Table of ionisation energy and minimum direct gap for single layers

Below, the ionisation energy and minimum direct gap are listed for 15 single layers. These values were obtained from calculations with HSE06@PBE in GPAW. All structures used here had first been relaxed with PBE.

| crystal | ionisation energy (eV) | minimum direct gap (eV) |
|---|---|---|
| Ga2S3 | 7.09 | 1.6 |
| Re2WS6 | 5.07 | 1.1 |
| AlSb | 5.34 | 2.3 |
| SnPS3 | 6.25 | 2.5 |
| PtSnS4 | 6.75 | 2.6 |
| As2Te3 | 5.02 | 1.2 |
| PtSe2 | 6.10 | 2.0 |
| YBiI6 | 7.14 | 3.9 |
| Bi2S2O | 5.40 | 1.3 |
| BP | 5.36 | 1.4 |
| BrO3 | 9.40 | 2.6 |
| SnTe | 4.27 | 1.0 |
| SrBi2O4 | 5.85 | 4.2 |
| Be2SnSe6O | 6.53 | 2.3 |
| Pt3Se4S2 | 6.37 | 2.3 |

The minimum direct gap and the ionisation energy broadly rise together: the crystals with a larger minimum direct gap mostly have a higher ionisation energy. This does not hold for SrBi2O4 and Ga2S3. The minimum direct gap of SrBi2O4 is larger (4.2 eV against 1.6 eV), but its ionisation energy is lower, at 5.85 eV against 7.09 eV.

The minimum direct gap ranges from 1.0 eV for SnTe to 4.2 eV for SrBi2O4. Averaged over the 3 crystals that contain bismuth, the minimum direct gap comes to 3.1 eV. The other crystals give a mean of 1.9 eV.